# A table of crystals that contain boron with their band gap, mean nearest-neighbour distance and density

We calculated the band gap, mean nearest-neighbour distance and density for 12 crystals that contain boron with optB86b-vdW in VASP. The results are given in the table. The mean atomic mass in the table was not a result of the calculations but followed directly from the formula.

| crystal | band gap (eV) | mean nearest-neighbour distance (Å) | density (g/cm³) | mean atomic mass (u) |
|---|---|---|---|---|
| B4As3P (Cm) | 1.059 | 2.02 | 4.7 | 37.37 |
| LiAgB2Se4 (I-4) | 1.941 | 2.22 | 5.1 | 56.54 |
| LiAgB2Te4 (I-4) | 1.440 | 2.41 | 5.7 | 80.85 |
| Ba2RuBO6 (Fm-3m) | 0.000 | 2.02 | 7.1 | 48.25 |
| YPt6B2 (P6/mmm) | 0.000 | 2.24 | 14.4 | 142.33 |
| B4AsP3 (Cm) | 1.067 | 1.97 | 3.6 | 26.39 |
| LiAgB2S4 (I-4) | 2.057 | 2.08 | 3.6 | 33.08 |
| LiAgB2O4 (I-4) | 2.633 | 1.68 | 4.8 | 25.05 |
| CaPt6B2 (P6/mmm) | 0.000 | 2.24 | 13.9 | 136.91 |
| BAs (wurtzite) | 1.143 | 2.08 | 5.1 | 42.87 |
| AlBPN (P-6m2) | 0.834 | 1.83 | 2.2 | 20.69 |
| AlBP2 (P-3m1) | 0.000 | 2.21 | 3.0 | 24.93 |

At one end of the range stood LiAgB2Te4, with a mean nearest-neighbour distance of 2.41 Å, the largest mean nearest-neighbour distance in the table. At the other end stood LiAgB2O4, with 1.68 Å. Crystals with a larger mean nearest-neighbour distance mostly had a higher mean atomic mass as well, though the tendency was not strict. One exception was AlBP2. Its mean nearest-neighbour distance of 2.21 Å was larger than the 2.02 Å of B4As3P, but its mean atomic mass of 24.93 u was lower than the 37.37 u of B4As3P. A useful comparison was that of LiAgB2Se4 with YPt6B2. Their mean nearest-neighbour distances of 2.22 Å and 2.24 Å were almost equal, while their mean atomic masses of 56.54 u and 142.33 u were not.